### Formation energy and effective electron mass across crystals of space group Cm

Below you'll find formation energy and effective electron mass for 14 crystals of space group Cm. These are calculated values. I used VASP with PBEsol. The mean atomic mass column comes straight from the formula, not from the calculations.

| crystal | formation energy (eV/atom) | electron mass (mₑ) | mean atomic mass (u) |
|---|---|---|---|
| La4LuYO9 | −3.52 | 1.295 | 64.2 |
| Mg3CdO4 | −2.27 | 0.287 | 31.2 |
| LaY3Si6N8O6 | −2.23 | 0.704 | 32.6 |
| In2GeSnO7 | −1.65 | 0.222 | 48.5 |
| Ba2CuAgO3 | −1.65 | 0.773 | 70.6 |
| Al7InN8 | −1.30 | 0.299 | 26.0 |
| Zn5Cd3S8 | −0.72 | 0.149 | 57.5 |
| Zn3CdHg2S6 | −0.54 | 0.101 | 75.2 |
| Cd5SnSeS5 | −0.53 | 0.348 | 76.7 |
| Zn3HgTeSe3 | −0.46 | 0.047 | 95.2 |
| GaInBN3 | −0.40 | 0.215 | 39.6 |
| Al2InAs2P | −0.38 | 0.331 | 58.3 |
| Zn3HgTe3Se | −0.36 | 0.047 | 107.3 |
| Al3Ga2Sb4As | −0.15 | 0.052 | 78.2 |

- If you sort by effective electron mass, the formation energy mostly drops as you go. A larger effective electron mass tends to mean a lower formation energy.
- Compare Al2InAs2P with Zn5Cd3S8. Al2InAs2P has a larger effective electron mass (0.331 mₑ against 0.149 mₑ). Its formation energy, though, is higher: −0.38 eV/atom against −0.72 eV/atom.
- Cd5SnSeS5 and In2GeSnO7 are another exception. Cd5SnSeS5 has the larger effective electron mass, 0.348 mₑ against 0.222 mₑ. Still, its formation energy is higher, −0.53 eV/atom against −1.65 eV/atom.
- Of these crystals, 5 contain oxygen. Their mean formation energy is −2.26 eV/atom, against −0.54 eV/atom for the rest.